For 7 films with (11-20) faces I have put together the ionisation energy, electron affinity, band gap and surface energy below. None of these numbers are measured. They come from PBE calculations run in VASP 6.6.1.

```
crystal	crystal structure	film	ionisation energy (eV)	electron affinity (eV)	band gap (eV)	surface energy (J/m²)
CdZnS2(11-20)	R3m	8.0 Å	6.049	4.08	2.0	0.3
Zn3CdSe2S2(11-20)	P3m1	8.0 Å	5.877	3.96	1.9	0.2
ZnHgSe2(11-20)	R3m	4.2 Å	5.665	4.04	1.6	0.1
HgSnCO(11-20)	R3m	14.5 Å	5.305	5.08	0.2	1.0
YAl2InN4(11-20)	P3m1	8.5 Å	4.359	3.05	1.3	0.9
BaAl2P2(11-20)	P6_3/mmc	7.9 Å	3.228	2.70	0.5	0.6
SrHfCO(11-20)	R3m	6.9 Å	2.816	1.98	0.8	1.1
```

HgSnCO(11-20) has the largest electron affinity in the table, at 5.08 eV. The smallest electron affinity belongs to SrHfCO(11-20), at 1.98 eV. The electron affinity and the ionisation energy mostly move together in this table, with a larger electron affinity usually meaning a higher ionisation energy. The tendency does not hold for HgSnCO(11-20) and Zn3CdSe2S2(11-20). Although HgSnCO(11-20) has a larger electron affinity (5.08 eV against 3.96 eV), its ionisation energy (5.305 eV) is lower than that of Zn3CdSe2S2(11-20) (5.877 eV).